Below you will find 9 crystals of space group Cm. Their formation energy, effective hole mass and mean nearest-neighbour distance were calculated with PBEsol, and VASP was the program used. Keep in mind that the mean atomic mass needs no calculation of this kind, since the formula already fixes it.

```
crystal      formation energy (eV/atom)  hole mass (mₑ)  mean nearest-neighbour distance (Å)  mean atomic mass (u)
Mg3Hg3Se4S2                       -0.72             0.2                               2.5226                    88
TaInBiSbO8                        -1.86             2.3                               2.0084                    63
SiGe                               0.01             0.1                               2.3799                    50
ZrGePb2N4                         -0.34             0.8                               2.0054                    79
Al3In2BN6                         -0.77             0.6                               1.8293                    34
Al4Ga2Sb5As                       -0.14             0.1                               2.5934                    78
Cd2TeSe                           -0.45             0.1                               2.6877                   108
Al7InSb7As                        -0.13             0.2                               2.6154                    77
GaB4As5                            0.01             0.2                               2.1053                    49
```

- Next, compare effective hole mass and mean nearest-neighbour distance. In this table, a larger effective hole mass usually goes along with a smaller mean nearest-neighbour distance.
- Exceptions do occur, such as Al7InSb7As compared with SiGe. With 0.2 mₑ against 0.1 mₑ, Al7InSb7As has the larger effective hole mass, but its mean nearest-neighbour distance (2.6154 Å) is larger than that of SiGe (2.3799 Å).
- Looking down the column, Cd2TeSe has the largest mean nearest-neighbour distance in the table (2.6877 Å), while Al3In2BN6 has the smallest (1.8293 Å).